Listed below are the density of states near the Fermi level and defect formation energy of 9 nitrogen interstitials. All values were obtained from calculations with PBE in Quantum ESPRESSO 7.5.

```json
[
  {"crystal": "Zr3TiN2", "crystal structure": "Amm2", "defect": "N interstitial, cell of 25 atoms", "DOS within 0.4 eV of the Fermi level (states/eV per atom)": 0.51, "defect formation energy (eV)": -2.8},
  {"crystal": "TiSi2", "crystal structure": "Fddd", "defect": "N interstitial, +2.4% biaxial strain in the (001) plane, cell of 37 atoms", "DOS within 0.4 eV of the Fermi level (states/eV per atom)": 0.36, "defect formation energy (eV)": 0.7},
  {"crystal": "FeSi2", "crystal structure": "P4/mmm", "defect": "N interstitial, cell of 25 atoms", "DOS within 0.4 eV of the Fermi level (states/eV per atom)": 0.39, "defect formation energy (eV)": 1.4},
  {"crystal": "CoSi2", "crystal structure": "fluorite", "defect": "N interstitial, cell of 25 atoms", "DOS within 0.4 eV of the Fermi level (states/eV per atom)": 0.31, "defect formation energy (eV)": 1.6},
  {"crystal": "Zn3Ni2Si", "crystal structure": "Fd-3m", "defect": "N interstitial, cell of 25 atoms", "DOS within 0.4 eV of the Fermi level (states/eV per atom)": 0.36, "defect formation energy (eV)": 2.2},
  {"crystal": "NbC", "crystal structure": "rock salt", "defect": "N interstitial, cell of 33 atoms", "DOS within 0.4 eV of the Fermi level (states/eV per atom)": 0.34, "defect formation energy (eV)": 3.7},
  {"crystal": "TaNbN2", "crystal structure": "P-6m2", "defect": "N interstitial, cell of 33 atoms", "DOS within 0.4 eV of the Fermi level (states/eV per atom)": 0.15, "defect formation energy (eV)": 4.6},
  {"crystal": "MnB2", "crystal structure": "P6/mmm", "defect": "N interstitial, cell of 25 atoms", "DOS within 0.4 eV of the Fermi level (states/eV per atom)": 0.44, "defect formation energy (eV)": 4.7},
  {"crystal": "MoN", "crystal structure": "P6_3mc", "defect": "N interstitial, cell of 33 atoms", "DOS within 0.4 eV of the Fermi level (states/eV per atom)": 0.43, "defect formation energy (eV)": 7.8}
]
```

In this set, the density of states near the Fermi level is highest for the N interstitial in Zr3TiN2 and lowest for the N interstitial in TaNbN2, with values of 0.51 states/eV per atom and 0.15 states/eV per atom. No clear relation between the density of states near the Fermi level and the defect formation energy is seen in this table. All defects were treated as neutral. Their energies are given for atoms exchanged with the pure elements.